Surface energy, mean nearest-neighbour distance and band gap of films with (010) faces that contain sulfur

The table below gives the surface energy, mean nearest-neighbour distance and band gap for 12 films with (010) faces that contain sulfur. All numbers come from PBE calculations run in GPAW 26.7.0.

| crystal | crystal structure | film | surface energy (J/m²) | mean nearest-neighbour distance (Å) | band gap (eV) |
|---|---|---|---|---|---|
| Cs2Rb2Se3S3(010) | Cm | 15.9 Å | 0.2 | 2.7225 | 1.0 |
| CoSbS(010) | Pmn2_1 | 9.7 Å | 1.3 | 2.3039 | 0.0 |
| ZnCuS2(010) | Pmc2_1 | 6.5 Å | 0.4 | 2.2539 | 0.0 |
| AgBiS(010) | Pnma | 8.8 Å | 0.3 | 2.4956 | 0.0 |
| AlAgSeS(010) | Cc | 4.2 Å | 0.3 | 2.3451 | 2.7 |
| Pb3TeSeS(010) | Imm2 | 9.5 Å | 0.2 | 2.9528 | 0.8 |
| Li4SiGeS6(010) | Cm | 5.9 Å | 0.2 | 2.2397 | 2.4 |
| TaTlS3(010) | Pnma | 7.1 Å | 0.1 | 2.4172 | 2.1 |
| Ga2S3(010) | Cc | 13.1 Å | 0.4 | 2.2693 | 1.7 |
| Au2S3(010) | Fdd2 | 10.8 Å | 0.3 | 2.3507 | 0.3 |
| Pt2TeSe2S(010) | Cm | 7.6 Å | 0.8 | 2.4528 | 0.0 |
| InS(010) | Pnnm | 21.4 Å | 0.8 | 2.5611 | 0.0 |

The surface energy and the band gap seem to move in opposite directions. There may be exceptions to this. The trend does not hold for AlAgSeS(010) and Cs2Rb2Se3S3(010). AlAgSeS(010) has a surface energy of 0.3 J/m², while Cs2Rb2Se3S3(010) has 0.2 J/m². However, AlAgSeS(010) has a band gap of 2.7 eV, which is larger than the 1.0 eV of Cs2Rb2Se3S3(010). Ga2S3(010) and AgBiS(010) also do not follow the tendency. Of the two, Ga2S3(010) has the higher surface energy, 0.4 J/m² compared with 0.3 J/m². Its band gap, however, is larger. It is 1.7 eV for Ga2S3(010) and 0.0 eV for AgBiS(010).